The 10 films with (001) faces in the table below are compared by their band gap and mean nearest-neighbour distance, which were computed with VASP at the r2SCAN+rVV10 level.

| crystal | crystal structure | film | band gap (eV) | mean nearest-neighbour distance (Å) |
|---|---|---|---|---|
| In(001) | bcc | 11.2 Å | 0.000 | 3.1896 |
| YSb(001) | rock salt | 15.3 Å | 0.000 | 3.0587 |
| AgW2(001) | Fmmm | 6.9 Å | 0.000 | 2.6965 |
| ReW2(001) | Fmmm | 19.9 Å | 0.000 | 2.6721 |
| W2MoSi6(001) | C222 | 6.6 Å | 0.000 | 2.5121 |
| MgZnO2(001) | – | 8 Å, Zn at the surface | 1.901 | 2.0976 |
| MgO(001) | – | 8 Å, Mg at the surface | 4.175 | 2.0865 |
| MgNiO2(001) | – | 8 Å, Ni at the surface | 0.703 | 2.0569 |
| AlN(001) | rock salt | 18.2 Å | 3.788 | 2.0097 |
| BaO2(001) | I4/mmm | 6.9 Å | 2.877 | 1.8889 |

Crystals with a larger band gap tend to have a smaller mean nearest-neighbour distance, although this is a general tendency and not a strict rule. MgO(001) does not follow this trend, however: its band gap is larger than that of BaO2(001) (4.175 eV against 2.877 eV), yet its mean nearest-neighbour distance, 2.0865 Å, is larger than the 1.8889 Å of BaO2(001).